The table lists the band gap, volume per atom and effective electron mass of 14 crystals of space group P-1, calculated with PBE in VASP 6.6.1.

```
crystal         band gap (eV)  volume per atom (Å³)  electron mass (mₑ)
ScInN2                  1.225                 12.31                0.16
SiGeSn2O8               1.249                 10.63                0.22
HfSiGePbO8              0.891                 11.25                0.32
RbCdGeAs2               0.712                 29.37                0.34
CaAl2Ga2O7              3.182                 13.41                0.40
LiZnP2HO7               4.536                 10.70                0.52
Ba2Sr2ZrHf3O12          3.682                 14.42                0.58
BiSbAs2O10              1.086                 14.84                0.66
NaLiSc4Au2O8            2.575                 13.99                0.86
Bi3AsO7                 2.062                 14.76                0.95
ZrHfTi2O8               2.121                 11.76                1.04
Li3AlMo2As2O14          2.825                 11.60                2.42
Li3GaMo2As2O14          2.850                 11.85                2.51
Li3InMo2As2O14          2.857                 12.50                3.18
```

Among the listed crystals, the volume per atom of RbCdGeAs2 is largest and that of SiGeSn2O8 is smallest, with 29.37 Å³ and 10.63 Å³ respectively. The volume per atom and the band gap appear to be unrelated for the crystals listed here.

Band gaps calculated with PBE are usually smaller than measured ones.